**Computed longitudinal speed of sound, formation energy and volume per atom for crystals of space group C2/m**

With PET-MAD-S 1.6 in UPET 0.3.1, the longitudinal speed of sound, formation energy and volume per atom were calculated for 13 crystals of space group C2/m, and the table collects the results.

```
crystal,longitudinal speed of sound (km/s),formation energy (eV/atom),volume per atom (Å³)
Pb8Te7Se,2.889,-0.542,34.44
CdPb5Te6,2.861,-0.504,33.89
Zn2Pb3Te4Se,2.575,-0.451,32.39
Ag3SbTe4,2.811,-0.066,27.18
Mg5Al2,6.359,0.008,21.10
Li2LuBiS4,4.021,-1.491,20.40
AlGaS3,6.360,-1.033,18.98
W3Si4Ge2,6.111,-0.144,13.91
NbWSi4,7.070,-0.382,13.90
Zr4Hf2CN5,6.609,-1.855,12.14
YSc4N5,9.000,-2.143,11.97
Sc4GaInN6,8.246,-1.473,11.26
Hf2Ti3NbN6,6.867,-1.821,10.50
```

Of the crystals listed, YSc4N5 has the highest longitudinal speed of sound, at 9.000 km/s, and Zn2Pb3Te4Se the lowest longitudinal speed of sound, at 2.575 km/s. Where the volume per atom is larger, the longitudinal speed of sound is mostly lower. A counterexample is Pb8Te7Se, whose volume per atom of 34.44 Å³ is larger than the 32.39 Å³ of Zn2Pb3Te4Se, while its longitudinal speed of sound, 2.889 km/s, is higher than the 2.575 km/s found for Zn2Pb3Te4Se. The comparison of YSc4N5 with Hf2Ti3NbN6 runs counter to the tendency as well: a larger volume per atom, 11.97 Å³ as opposed to 10.50 Å³, goes with a longitudinal speed of sound that is higher, 9.000 km/s as opposed to 6.867 km/s.